Each of the 8 point defects in crystals that contain gallium in the table was calculated with PBEsol using VASP 6.6.1, and the columns give their gap between filled and empty levels and defect formation energy.

```
crystal,crystal structure,defect,gap between filled and empty levels (eV),defect formation energy (eV)
GaInN2,Pmc2_1,"In vacancy, cell of 31 atoms",0.09,6.14
MgGaInO4,R3m,"Mg interstitial, cell of 29 atoms",0.00,2.34
Al3GaO6,Cm,"O vacancy (site 2 of 6), cell of 29 atoms",3.02,5.94
AlGaSbP,Cm,"P-on-Sb antisite, −1.5% biaxial strain in the (10-10) plane, cell of 36 atoms",0.33,-0.95
Al3Ga2Sb4P,R3m,"Sb vacancy (next to 1 Al and 3 Ga), cell of 29 atoms",0.00,2.71
AlGa4InAs6,P3m1,"As vacancy (site 1 of 6), cell of 35 atoms",0.00,3.18
YSc2Ga2N5,R-3m,"Y-on-Sc antisite, cell of 30 atoms",0.89,0.73
MnGa2S4,I-4,"Ga vacancy (site 2 of 2), cell of 34 atoms",0.00,3.77
```

No clear trend links the defect formation energy to the gap between filled and empty levels among the entries listed.

Each defect is neutral, and its energy is given for atoms exchanged with the pure elements.